Each row is one of 18 crystals that contain germanium, with its density of states near the Fermi level and formation energy as calculated with r2SCAN in VASP.

| crystal | DOS within 0.2 eV of the Fermi level (states/eV per atom) | formation energy (eV/atom) |
|---|---|---|
| MnCoRhGe (F-43m) | 0.269 | -0.444 |
| NbGeSnC (P3m1) | 0.622 | 0.634 |
| Mg2CuGe (F-43m) | 0.404 | 0.117 |
| Zn2AuGe (F-43m) | 0.450 | 0.221 |
| Ta3Si4Ge2 (Fmm2) | 0.253 | -0.273 |
| SiGe2Pb (P-4m2) | 0.056 | 0.204 |
| ZrTiSiGe (Pmm2) | 0.435 | -0.518 |
| TaMoSi3Ge (Amm2) | 0.249 | -0.304 |
| SiGe3Sn2 (P3m1) | 0.029 | 0.093 |
| TiTaGe4 (F222) | 0.318 | -0.282 |
| Zr2TaGe2 (P4/mbm) | 0.387 | -0.793 |
| Ge9Sn (Imm2) | 0.009 | 0.021 |
| ZnGa2GeO6 (P-6m2) | 0.064 | -1.686 |
| GeSiC2 (Pmm2) | 0.263 | 0.699 |
| Y2GeO4 (I4/mmm) | 0.262 | -2.429 |
| SiGe (C2/c) | 0.086 | 0.189 |
| GePb3 (P-4m2) | 0.238 | 0.234 |
| Sc5GeTe4 (I4/m) | 0.604 | -1.282 |

Knowing the density of states near the Fermi level of one of these crystals wouldn't let us guess its formation energy with any confidence.

Whether all of these crystals can be made is not something these calculations show, and some are known only on paper.